**Table of Debye temperature and elastic constant C12 for crystals of space group P4_2/mnm**

Here we give the Debye temperature and elastic constant C12 of 6 crystals of space group P4_2/mnm. The values come from SevenNet-0 calculations in SevenNet.

| crystal | elastic Debye temperature (K) | C12 (GPa) |
|---|---|---|
| SiO2 | 1165.8 | 219.0 |
| CaTa2O6 | 447.0 | 149.9 |
| TiO2 | 715.7 | 169.5 |
| GeO2 | 681.7 | 134.1 |
| SnO2 | 488.5 | 136.6 |
| Li3AgO3 | 426.4 | 43.9 |

Crystals with a higher Debye temperature mostly have a higher elastic constant C12 as well. There are exceptions. CaTa2O6 and GeO2 are a counterexample. With 681.7 K against 447.0 K, GeO2 has the higher Debye temperature. But its elastic constant C12 is lower: 134.1 GPa, against 149.9 GPa for CaTa2O6. In the series SiO2 219.0 GPa, GeO2 134.1 GPa, SnO2 136.6 GPa, one element moves down its group. The elastic constant C12 does not change in one direction. SiO2 has the highest elastic constant C12 in the table, 219.0 GPa. Li3AgO3 has the lowest, 43.9 GPa.